What the table holds is the basal-plane phonon-limited resistivity at 300 K, product of resistivity and mean free path, Drude plasma energy and electron–phonon coupling constant of 16 crystals that contain oxygen, and every value comes from an r2SCAN calculation run in the unnamed code.

```
crystal	basal-plane phonon-limited resistivity at 300 K (μΩ cm)	resistivity × mean free path (×10⁻¹⁶ Ω m²)	Drude plasma energy (eV)	electron–phonon coupling λ
Sc2AsO (R-3m)	103.84	14.426	4.058	1.218
Lu2Y2O (P4/mmm)	80.77	14.100	3.464	0.755
Sc2O (I4_1/amd)	63.91	25.751	2.592	0.277
CuO (P4_2/mmc)	47.77	12.087	3.669	0.464
Ag2O (CdI2 type)	36.88	11.386	4.574	0.485
Ti2O (CdI2 type)	27.69	16.236	3.798	0.247
NbVCO (P3m1)	21.72	18.047	3.256	0.304
OsO2 (rutile)	17.44	16.797	3.431	0.320
PdIrO2 (R-3m)	15.39	26.275	3.059	0.167
SrAgO2 (P4/mmm)	9.87	21.532	4.527	0.244
IrO2 (rutile)	7.43	12.067	3.893	0.168
SrCuO2 (P4/mmm)	7.21	20.548	4.124	0.151
ReO3 (ReO3 type)	5.94	13.061	5.845	0.216
CaCuO2 (P4/mmm)	4.34	18.495	4.356	0.112
CoPdO2 (R-3m)	3.27	23.241	3.775	0.061
CoPtO2 (R-3m)	2.36	22.301	4.830	0.067
```

Of all the crystals here, Sc2AsO gives the highest basal-plane phonon-limited resistivity at 300 K, 103.84 μΩ cm, and CoPtO2 the lowest basal-plane phonon-limited resistivity at 300 K, 2.36 μΩ cm. As a rough rule in this table, a higher basal-plane phonon-limited resistivity at 300 K goes along with a larger electron–phonon coupling constant, with some exceptions. One exception is Sc2O against Ag2O: Sc2O has the higher basal-plane phonon-limited resistivity at 300 K (63.91 μΩ cm against 36.88 μΩ cm), yet its electron–phonon coupling constant is smaller, 0.277 against 0.485. Look also at Ti2O and OsO2. With 27.69 μΩ cm against 17.44 μΩ cm, Ti2O has the higher basal-plane phonon-limited resistivity at 300 K, but its electron–phonon coupling constant of 0.247 is smaller than the 0.320 of OsO2, so this pair breaks the tendency as well.